# Crystals of three elements: minimum direct gaps

The table lists the minimum direct gaps of 13 crystals of three elements, calculated with PBE+SOC in GPAW. Geometries come from an earlier relaxation with PBE. Unlike the other columns, the mean atomic mass follows directly from the formula.

```
crystal	structure	mean atomic mass (u)	minimum direct gap (eV)
CsAuSe	Cmcm	136.28	1.796
K5NaTe3	P-62m	66.81	1.016
BaSnO3	cubic perovskite	60.81	0.840
Ga3AsP2	Imm2	57.67	1.046
BaZrO3	cubic perovskite	55.31	3.311
BaCdF4	P4/mmm	54.29	3.910
K5NaSe3	P-62m	50.60	1.138
BaSrF4	P4/mmm	50.16	6.606
BaTiO3	P4mm	46.64	2.341
BaCaF4	P4/mmm	42.23	6.421
Na2BrCl	R-3m	40.33	4.011
BaMgF4	P4/mmm	39.60	5.371
NaSbO3	R-3	38.55	2.819
```

A higher mean atomic mass mostly goes with a smaller minimum direct gap in this table. One case against the trend: for BaSrF4 the mean atomic mass is 50.16 u and the minimum direct gap is 6.606 eV, for NaSbO3 the mean atomic mass is 38.55 u and the minimum direct gap is 2.819 eV. The higher mean atomic mass here comes with the larger minimum direct gap.

The same holds for BaCdF4 against BaTiO3: mean atomic mass 54.29 u against 46.64 u, hence higher for BaCdF4, while the minimum direct gap of BaCdF4 (3.910 eV) is larger than the 2.341 eV of BaTiO3. Of all entries, BaSrF4 shows the largest minimum direct gap (6.606 eV) and BaSnO3 the smallest minimum direct gap (0.840 eV).